Calculated gap between filled and empty levels and substitution energy for point defects in crystals that contain boron

Calculated values of the gap between filled and empty levels and substitution energy for 6 point defects in crystals that contain boron are collected in the table. The calculations used PBE in ABINIT.

```
crystal	crystal structure	defect	gap between filled and empty levels (eV)	substitution energy (eV)
GaBP2	R3m	Zn-doped, +1% biaxial strain in the (0001) plane, cell of 28 atoms	0.0	0.5
AlGa4B3N8	Pmm2	Cd-doped, cell of 32 atoms	0.0	4.2
BN	wurtzite	Al-doped, cell of 48 atoms	5.2	2.2
AlGaB2N4	P3m1	Zn-doped, cell of 32 atoms	0.0	1.7
AlBP2	P3m1	Sc-doped, cell of 36 atoms	0.4	0.2
AlBN2	P3m1	Pb-doped, cell of 36 atoms	0.2	8.8
```

Splitting the table, the 3 crystals that contain gallium give a mean gap between filled and empty levels of 0.0 eV and the remaining ones 1.9 eV. For these crystals, the gap between filled and empty levels does not follow the substitution energy in any clear way.

Here the defects are treated as neutral, with their energies given for exchange of atoms with the pure elements.